**Calculated band gap on the k-point mesh and maximum atomic spin moment across crystals of space group P-3m1**

The values of band gap on the k-point mesh and maximum atomic spin moment in the table come from r2SCAN calculations in VASP 6.6.1 on 11 crystals of space group P-3m1. The structures come from a prior relaxation with PBE+U. A gap below 0.1 eV counts as zero. Unlike the other columns, the mean atomic mass depends only on the formula.

```
crystal      mean atomic mass (u)  gap on the k-point mesh (eV)  max. spin moment of an atom (μB)
Ba5Ta2V2O15                 57.93                           1.4                               0.0
Ba3Nb2MnO9                  53.12                           1.2                               4.5
Ba5Nb2V2O15                 50.60                           2.7                               0.0
CsFeMo2O8                   42.39                           2.0                               4.2
Cr2TlMo4O17                 40.17                           0.0                               2.0
MnNi2Cu3O6                  38.25                           0.0                               3.9
Sr5V5O14                    38.20                           0.2                               2.2
CsFeS2O8                    31.74                           1.7                               4.2
SrCa3V2O9                   30.25                           1.7                               0.0
K3V2CrO8                    28.51                           2.3                               2.8
CrAl2F9                     23.08                           3.1                               2.8
```

We find no clear link between the band gap on the k-point mesh and the maximum atomic spin moment in this set.